Minimum direct gap, electron affinity and ionisation energy in films with (001) faces that contain oxygen

Here we collect the minimum direct gap, electron affinity and ionisation energy of 13 films with (001) faces that contain oxygen. The values come from calculations with HSE06@PBE, run in GPAW 26.7.0. The crystal structures had been relaxed with PBEsol before these calculations.

```
crystal	crystal structure	film	minimum direct gap (eV)	electron affinity (eV)	ionisation energy (eV)
BaO(001)	rock salt	11.2 Å	3.46	0.93	4.22
NaLaO2(001)	I4_1/amd	11.4 Å	3.28	0.98	4.26
ZrHfO4(001)	P2_1	10.5 Å	3.68	1.30	4.99
CaO(001)	rock salt	9.6 Å	4.29	1.01	5.30
TeO2(001)	P4_32_12	9.3 Å	4.04	2.49	6.31
HfO2(001)	rutile	8.0 Å	4.83	1.66	6.44
Ta2ZnO6(001)	C2	11.7 Å	5.80	1.74	7.35
SnO2(001)	P4_2/mnm	4.8 Å	2.32	5.56	7.61
MgGeO3(001)	C2/c	10.2 Å	4.47	3.28	7.69
LaNbO4(001)	I4_1/a	11.5 Å	6.02	2.13	8.05
In2O3(001)	C2/c	5.3 Å	3.09	5.04	8.08
SiGeO4(001)	P2_1/c	9.4 Å	4.49	4.05	8.54
GeO2(001)	P4_12_12	9.0 Å	3.80	5.64	9.43
```

The minimum direct gap is largest for LaNbO4(001), at 6.02 eV. It is smallest for SnO2(001), at 2.32 eV. There is no clear trend between the minimum direct gap and the ionisation energy among these crystals.